### Calculated band gaps for crystals that contain iodine

Below you'll find the band gaps of 13 crystals that contain iodine. Everything was calculated in Quantum ESPRESSO at the PBEsol level. The mean atomic mass is fixed by the formula alone and isn't an output of the calculations. As a rule, PBEsol underestimates band gaps relative to measured values.

```
crystal             structure  band gap (eV)  mean atomic mass (u)
KGeI3        cubic perovskite            0.3                  98.5
Na3LiI4                 Pm-3m            3.7                  72.9
InIO3                    P6_3            0.0                  57.9
Ca2MgCdI2N2              Cmm2            0.7                  62.3
Rb3LiI4                 Pm-3m            3.2                  96.4
NaTlPb2I6              P4/mmm            1.3                 140.3
CsSnIBrCl              P4/mmm            0.0                  98.8
Cs2SI3Br3                 R3m            0.8                 102.0
CaHgAsI                  Pmm2            1.1                 110.6
Na3LiICl3                 R3m            2.7                  38.6
Y6NiI10                   P-1            0.3                 109.5
La2Ni2I                 P-6m2            0.0                 104.4
Pb2IN                    R-3m            0.0                 138.8
```

If you try to line up mean atomic mass against band gap here, no pattern really shows up. If you split off the 3 crystals that contain lithium, their average band gap is 3.2 eV, compared with 0.5 eV for the others.